### The effective electron mass and minimum direct gap of crystals that contain silicon

Listed below are 14 crystals that contain silicon together with their effective electron mass and minimum direct gap, as calculated in VASP 6.6.1 at the r2SCAN level. Structural relaxation was carried out earlier with PBE and not repeated for these calculations.

| crystal | structure | electron mass (mₑ) | minimum direct gap (eV) |
|---|---|---|---|
| Zn4SiGeSn2N8 | P1 | 0.164 | 1.503 |
| SiGeSn2O8 | Pmmm | 0.235 | 1.746 |
| SiGeSnN4 | Pm | 0.274 | 1.948 |
| Si3GeO8 | Immm | 0.403 | 4.171 |
| Na2Si2O5 | P4/mmm | 0.415 | 3.236 |
| SiGeN2O | Cc | 0.415 | 4.237 |
| Mg4HfSiO8 | C2/m | 0.438 | 4.047 |
| SiGe3O8 | C2 | 0.510 | 4.280 |
| SiGeO4 | P-6m2 | 0.523 | 4.682 |
| SiO2 | Cc | 0.554 | 6.169 |
| SiCO4 | F222 | 0.564 | 6.955 |
| SnSiO4 | C222_1 | 0.569 | 3.526 |
| HfSi2SnO8 | P3 | 1.003 | 3.936 |
| YScSi2O7 | C2 | 2.027 | 5.398 |

The largest effective electron mass in the table belongs to YScSi2O7, at 2.027 mₑ, and the smallest to Zn4SiGeSn2N8, at 0.164 mₑ. The effective electron mass and the minimum direct gap tend to rise together: a larger effective electron mass mostly goes with a larger minimum direct gap. The trend does not hold for SnSiO4 and SiGeN2O. Although the effective electron mass of SnSiO4 is larger (0.569 mₑ against 0.415 mₑ), its minimum direct gap of 3.526 eV is smaller than the 4.237 eV of SiGeN2O. Another counter-example is given by HfSi2SnO8 and SiGe3O8. Although HfSi2SnO8 has a larger effective electron mass (1.003 mₑ, against 0.510 mₑ for SiGe3O8), its minimum direct gap of 3.936 eV is smaller than the 4.280 eV found for SiGe3O8. If we separate out the 7 crystals that contain germanium, their mean effective electron mass comes to 0.361 mₑ, compared with 0.796 mₑ for the rest.

A word of caution: calculations like these cannot establish that every crystal listed can be made, and some exist only on paper.